# Calculated values of outward shift of the neighbours, maximum atomic spin moment, gap between filled and empty levels and maximum shift of a host atom across silicon vacancies in crystals that contain oxygen

Below we give the outward shift of the neighbours, maximum atomic spin moment, gap between filled and empty levels and maximum shift of a host atom for 10 silicon vacancies in crystals that contain oxygen, as calculated with PBE in Quantum ESPRESSO 7.5.

\begin{tabular}{lrrrrrr}
\hline
crystal & crystal structure & defect & mean outward shift of neighbours (Å) & max. spin moment of an atom (μB) & gap between filled and empty levels (eV) & max. shift of a host atom (Å) \\
\hline
ZrHfSi2O8 & I-4m2 & Si vacancy (site 1 of 2), cell of 35 atoms & 0.1 & 0.78 & 0.00 & 0.106 \\
MnSiO4 & Cmmm & Si vacancy, cell of 35 atoms & 0.2 & 2.12 & 0.00 & 0.234 \\
Si5P6O25 & R-3 & Si vacancy (site 3 of 3), cell of 35 atoms & -0.1 & 0.54 & 0.00 & 0.243 \\
TiSiO4 & Cmmm & Si vacancy, cell of 23 atoms & 0.2 & 0.81 & 0.00 & 0.473 \\
RbAlSiO4 & P6\_3 & Si vacancy, cell of 41 atoms & 0.3 & 0.71 & 0.00 & 0.445 \\
Al2SiO5 & Pnma & Si vacancy, cell of 31 atoms & 0.1 & 0.88 & 0.20 & 0.357 \\
In2Si2O7 & C2/m & Si vacancy, cell of 32 atoms & 0.1 & 0.81 & 0.28 & 0.459 \\
SiO2 & P3\_121 & Si vacancy, cell of 26 atoms & -0.1 & 0.75 & 0.29 & 0.461 \\
Si2GeO6 & C2 & Si vacancy, cell of 35 atoms & -0.3 & 0.55 & 0.31 & 1.030 \\
LaScSi2O7 & C2 & Si vacancy, cell of 32 atoms & -0.1 & 0.60 & 0.94 & 1.376 \\
\hline
\end{tabular}

The maximum shift of a host atom and the gap between filled and empty levels follow a common trend: where the maximum shift of a host atom is larger, the gap between filled and empty levels is usually larger too. The Si vacancy in TiSiO4 and the Si vacancy in Al2SiO5 illustrate a departure: the maximum shift of a host atom is 0.473 Å for the Si vacancy in TiSiO4 and 0.357 Å for the Si vacancy in Al2SiO5, but the gap between filled and empty levels of the Si vacancy in TiSiO4 (0.00 eV) is smaller than that of the Si vacancy in Al2SiO5 (0.20 eV).